**Table of Fermi velocity and volume per atom for crystals that contain molybdenum**

I ran r2SCAN calculations in GPAW 26.7.0 for 14 crystals that contain molybdenum. The table gives their Fermi velocity and volume per atom.

```
crystal     structure  mean Fermi velocity (×10⁵ m/s)  volume per atom (Å³)
TiMoN2         P4/mmm                           5.394                   9.8
TaMo        CsCl type                           7.591                  16.7
AlRu2Mo       Heusler                           2.492                  14.1
WMo              Cmmm                           8.142                  15.8
HfMoSiC           R3m                           3.567                  14.3
NbMo             R-3m                           5.985                  17.2
GaMo3            Cmmm                           5.586                  15.5
CuMo           P4/nmm                           4.487                  13.9
HfMoC2          P-4m2                           4.030                  14.1
PtMoSi   half-Heusler                           2.407                  17.1
NbMoCN         P4/mmm                           6.246                  10.6
TiRu2Mo        P4/mmm                           4.498                  14.6
ReMo3          P4/mmm                           5.512                  15.4
WMoC2            Pmm2                           5.055                  10.4
```

I see no clear relation between Fermi velocity and volume per atom in this table. Split the table by whether the crystals contain carbon. The 4 that do average 12.3 Å³ in volume per atom, the others 15.0 Å³. The volume per atom ranges from 9.8 Å³ for TiMoN2 to 17.2 Å³ for NbMo.